The table below lists the ionisation energy and surface energy of 20 films with (10-10) faces, all of which I calculated with PBE in Quantum ESPRESSO.

| crystal | crystal structure | film | ionisation energy (eV) | surface energy (J/m²) |
|---|---|---|---|---|
| CuCl(10-10) | wurtzite | 6.6 Å | 5.2 | 0.0 |
| CsCdBr3(10-10) | P6_3/mmc | 13.7 Å | 5.8 | 0.1 |
| HgS(10-10) | wurtzite | 7.4 Å | 5.6 | 0.1 |
| HgTe(10-10) | P3_121 | 13.7 Å | 4.8 | 0.1 |
| MgTe(10-10) | wurtzite | 8.0 Å | 5.8 | 0.3 |
| LuF3(10-10) | P-3m1 | 13.4 Å | 9.0 | 0.3 |
| InAs(10-10) | wurtzite | 15.1 Å | 4.8 | 0.4 |
| K2Si2Pb2O7(10-10) | P-3 | 14.9 Å | 4.7 | 0.4 |
| GaP(10-10) | wurtzite | 13.5 Å | 5.2 | 0.6 |
| MgS(10-10) | P6_3mc | 10.5 Å | 4.3 | 0.9 |
| SiO2(10-10) | R32 | 9.3 Å | 7.9 | 1.1 |
| InN(10-10) | wurtzite | 9.3 Å | 5.1 | 1.2 |
| VGaC2(10-10) | P6_3mc | 5.7 Å | 5.2 | 1.2 |
| NaInO2(10-10) | R-3m | 5.7 Å | 5.8 | 1.4 |
| MgZnO2(10-10) | R-3m | 5.3 Å | 4.9 | 1.5 |
| GaN(10-10) | wurtzite | 13.9 Å | 5.7 | 1.6 |
| AlGa5N6(10-10) | P31m | 14.4 Å | 5.9 | 1.6 |
| TiSiC2(10-10) | P6_3mc | 8.3 Å | 3.3 | 1.7 |
| ScAl2Ga3N6(10-10) | P31m | 14.6 Å | 5.9 | 1.9 |
| BN(10-10) | wurtzite | 15.5 Å | 6.4 | 1.9 |

I found that CuCl(10-10) and InN(10-10) are very close in ionisation energy, with 5.2 eV and 5.1 eV, while the surface energy is 0.0 J/m² for the first and 1.2 J/m² for the second. Comparing the ionisation energy with the surface energy, I did not see a consistent pattern in these crystals. The mean surface energy is 1.6 J/m² among the 5 crystals that contain nitrogen and 0.7 J/m² among those that do not.